# Calculated distance to the site's neighbours and change in volume per atom of point defects in crystals that contain arsenic

The table that follows reports the distance to the site's neighbours and change in volume per atom of 9 point defects in crystals that contain arsenic, each calculated with PBEsol in VASP 6.6.1.

```
crystal      crystal structure                      defect  mean distance to neighbours (Å)  change in volume (%)
Nb3AsP2                     Cm                       25% C                            2.385                  -3.0
Ga4InAs5                   I-4                      25% Be                            2.250                  -5.9
Al2Ga2InAs5                R3m   S-doped, cell of 30 atoms                            2.529                   0.3
BAs                zinc blende  Ge-doped, cell of 32 atoms                            2.074                  -0.1
In5Sb2As3                  R3m                    6.67% Pb                            2.798                   1.3
Ga5Sb2AsP2                 R3m                    6.67% Zn                            2.504                  -0.8
Pd2As                    P-62m                    11.1% Ge                            2.607                  -0.6
Ga4SbAs2P                  I-4  Sn-doped, cell of 32 atoms                            2.593                   0.1
In8As5P3                    P2                    6.25% Sn                            2.659                   0.9
```

- Of all the entries, In5Sb2As3 with 6.67% Pb reaches the largest change in volume per atom, 1.3 %, whereas Ga4InAs5 with 25% Be shows the smallest, -5.9 %.
- As a rule, though not without exceptions, a larger change in volume per atom goes along with a larger distance to the site's neighbours in this set.
- Compare S-doped Al2Ga2InAs5 with Pd2As with 11.1% Ge. The change in volume per atom is larger for S-doped Al2Ga2InAs5 (0.3 % against -0.6 %), but the distance to the site's neighbours of S-doped Al2Ga2InAs5 is smaller (2.529 Å against 2.607 Å).